## Results for crystals that contain yttrium: formation energy and volume per atom

For 12 crystals that contain yttrium, the formation energy and volume per atom were calculated with LDA using GPAW, and the results are gathered in the following table. The column of mean atomic masses stands apart from the rest, as these values follow from the formula rather than from the calculations.

```
crystal       structure  formation energy (eV/atom)  mean atomic mass (u)  volume per atom (Å³)
YInAg2Te4        P222_1                     -0.4266                 116.2                32.830
YIn3         Cu3Au type                     -0.5375                 108.3                22.776
YInAg4            F-43m                     -0.2959                 105.9                18.651
Y6GaPbBC           P4mm                     -0.4919                  83.3                22.608
Y4O               Pm-3m                     -1.2832                  74.3                22.310
YZn5             P6/mmm                     -0.3366                  69.3                15.466
Y3Al3NiPd2          P-6                     -0.8110                  68.8                18.260
YScIn2N4           Pmm2                     -1.0718                  52.4                12.256
YN            rock salt                     -2.0872                  51.5                13.908
YAl2        cubic Laves                     -0.5701                  47.6                19.288
YTaGe2O8            I-4                     -2.7849                  45.3                10.253
LuYB4C4            P4/m                     -0.4894                  35.5                 9.464
```

The largest volume per atom in the table is found for YInAg2Te4, namely 32.830 Å³, and the smallest for LuYB4C4, namely 9.464 Å³. There is a general tendency for the volume per atom to increase along with the mean atomic mass: a higher mean atomic mass usually goes together with a larger volume per atom. An exception can be seen in YZn5 compared with YAl2, since YZn5 has a higher mean atomic mass (69.3 u as opposed to 47.6 u) but a smaller volume per atom (15.466 Å³ as opposed to 19.288 Å³). Another case runs against the trend. Although the mean atomic mass of YInAg4 is higher than that of Y4O (105.9 u versus 74.3 u), the volume per atom of YInAg4 is smaller, at 18.651 Å³ compared with 22.310 Å³. Measured volumes are, as a rule, slightly larger than those from LDA, and measured densities accordingly slightly lower.